Below are 6 vanadium vacancies in crystals that contain nitrogen with their defect formation energy and density of states near the Fermi level. All values come from PBE calculations run in Quantum ESPRESSO 7.5.

| crystal | crystal structure | defect | defect formation energy (eV) | DOS within 0.4 eV of the Fermi level (states/eV per atom) |
|---|---|---|---|---|
| Ta2VN3 | P3 | V vacancy (3-fold site), cell of 35 atoms | 4.37 | 0.259 |
| Nb2VN3 | P-6m2 | V vacancy, cell of 23 atoms | 4.02 | 0.363 |
| VMoN2 | P-3m1 | V vacancy, cell of 35 atoms | 2.70 | 0.443 |
| VN | P6_3/mmc | V vacancy (site 1 of 2), cell of 31 atoms | 2.12 | 0.552 |
| V3CN2 | P-3m1 | V vacancy (next to 6 N), cell of 23 atoms | 1.59 | 0.649 |
| Nb2VCN2 | I4/mmm | V vacancy, cell of 29 atoms | 1.58 | 0.397 |

Crystals with a higher density of states near the Fermi level mostly have a lower defect formation energy. Compare the V vacancy in VN and the V vacancy in Nb2VCN2: the density of states near the Fermi level of the V vacancy in VN is higher (0.552 states/eV per atom against 0.397 states/eV per atom), while its defect formation energy of 2.12 eV is higher than the 1.58 eV of the V vacancy in Nb2VCN2. Defect energies are given for neutral defects, with atoms exchanged with the pure elements.